Computed longitudinal speed of sound, Poisson's ratio and estimated Vickers hardness for crystals of space group Cm

This table gives calculated longitudinal speed of sound, Poisson's ratio and estimated Vickers hardness for 15 crystals of space group Cm. The calculations used PET-OMat-S and were run in UPET 0.3.1.

```
crystal,longitudinal speed of sound (km/s),Poisson's ratio,estimated Vickers hardness (GPa)
Si5Ge3SnC3,6.738,0.231,10.39
Si8Ge2SnC,6.599,0.242,7.76
Al5GaAs3P3,6.310,0.253,6.49
Ga6AsN5,6.264,0.256,11.34
Si7Ge4Sn,6.087,0.219,7.47
Al4InAs2P3,6.061,0.263,6.04
Si6Ge3Sn2C,5.570,0.256,6.30
Si5Ge6Sn,5.553,0.214,7.06
Al2InB3As6,5.551,0.244,7.26
SiGe3,5.331,0.200,7.19
Al5InSb4As2,4.584,0.261,4.37
AlIn4As5,4.180,0.271,4.19
SiGe5Sn6,3.983,0.242,4.19
AlGaIn2Sb4,3.708,0.269,3.34
GaIn5Sb5As,3.466,0.284,2.94
```

By longitudinal speed of sound, Si5Ge3SnC3 comes out on top with 6.738 km/s and GaIn5Sb5As at the bottom with 3.466 km/s. As a rule, a higher longitudinal speed of sound comes with a higher estimated Vickers hardness here, with some exceptions.

Al4InAs2P3 and SiGe3 run the other way. The longitudinal speed of sound of Al4InAs2P3, at 6.061 km/s, is higher than the 5.331 km/s of SiGe3, yet the estimated Vickers hardness of Al4InAs2P3 is lower, at 6.04 GPa against 7.19 GPa. Likewise, Al5GaAs3P3 has a higher longitudinal speed of sound than Al2InB3As6, at 6.310 km/s against 5.551 km/s, and still a lower estimated Vickers hardness, at 6.49 GPa against 7.26 GPa.